## Argon interstitials: maximum shift of a host atom, defect formation energy and gap between filled and empty levels

For 11 argon interstitials, we calculated the maximum shift of a host atom, defect formation energy and gap between filled and empty levels with PBEsol as implemented in VASP 6.6.1.

```
crystal    crystal structure                             defect  max. shift of a host atom (Å)  defect formation energy (eV)  gap between filled and empty levels (eV)
WO3                ReO3 type  Ar interstitial, cell of 33 atoms                           0.05                           1.8                                      0.54
SiGe                wurtzite  Ar interstitial, cell of 37 atoms                           0.16                           3.9                                      0.34
GaSb             zinc blende  Ar interstitial, cell of 33 atoms                           0.16                           2.9                                      0.00
Cd3TeSeS                P3m1  Ar interstitial, cell of 25 atoms                           0.20                           2.2                                      0.00
KMgBi                 P4/nmm  Ar interstitial, cell of 25 atoms                           0.22                           1.1                                      0.50
Si5GeN8                   Pm  Ar interstitial, cell of 29 atoms                           0.25                           2.8                                      3.85
LaNbO4                I4_1/a  Ar interstitial, cell of 25 atoms                           0.55                           4.7                                      3.34
YSc2InN4                Pmmm  Ar interstitial, cell of 33 atoms                           0.57                           9.2                                      0.75
La3AgSiS7               P6_3  Ar interstitial, cell of 25 atoms                           1.06                           3.0                                      1.81
AlIn3N4                   Pm  Ar interstitial, cell of 33 atoms                           1.55                           5.6                                      0.28
Sc3AlN4                P-43m  Ar interstitial, cell of 33 atoms                           1.91                           5.4                                      1.36
```

In most cases, the crystals with the larger maximum shift of a host atom also have the higher defect formation energy. A departure from this pattern appears for the Ar interstitial in Si5GeN8 and the Ar interstitial in SiGe. The maximum shift of a host atom is larger for the Ar interstitial in Si5GeN8 (0.25 Å) than for the Ar interstitial in SiGe (0.16 Å), yet the defect formation energy is lower for the Ar interstitial in Si5GeN8 (2.8 eV) than for the Ar interstitial in SiGe (3.9 eV). The comparison of the Ar interstitial in KMgBi with the Ar interstitial in GaSb also departs from the tendency. The maximum shift of a host atom is 0.22 Å for the Ar interstitial in KMgBi and 0.16 Å for the Ar interstitial in GaSb, so it is larger for the Ar interstitial in KMgBi. The defect formation energy of the Ar interstitial in KMgBi, 1.1 eV, is nonetheless lower than the 2.9 eV obtained for the Ar interstitial in GaSb. The maximum shift of a host atom is largest for the Ar interstitial in Sc3AlN4 and smallest for the Ar interstitial in WO3.

Only neutral defects are treated. The energies assume that atoms are exchanged with the pure elements.